Below are the density of states near the Fermi level and work function for 9 films with (100) faces. I obtained every value from PBE calculations run in VASP 6.6.1.

```
crystal               crystal structure                     film  DOS within 0.2 eV of the Fermi level (states/eV per atom)  work function (eV)
LaScTe(100)                           –   9 Å, Sc at the surface                                                       1.14                 3.1
W3P2N(100)                            –    9 Å, N at the surface                                                       0.62                 4.7
Ta4Nb2SiC5(100)                       –  10 Å, Nb at the surface                                                       0.41                 3.7
MnMo(100)                          Cmmm                    7.8 Å                                                       1.09                 3.8
LiAl3(100)                       I4/mmm                   10.1 Å                                                       0.40                 4.0
NiPb3P4(100)                      I-42m                    5.9 Å                                                       0.68                 4.2
Ta2Ni5Pd5Si5Ge3(100)                  –   8 Å, Ta at the surface                                                       0.53                 4.4
TaWSi4(100)                        C2/m                    8.0 Å                                                       0.59                 4.3
AlCu(100)                          C2/m                   18.9 Å                                                       0.26                 4.0
```

I looked for a trend between density of states near the Fermi level and work function but found none that is clear in these data.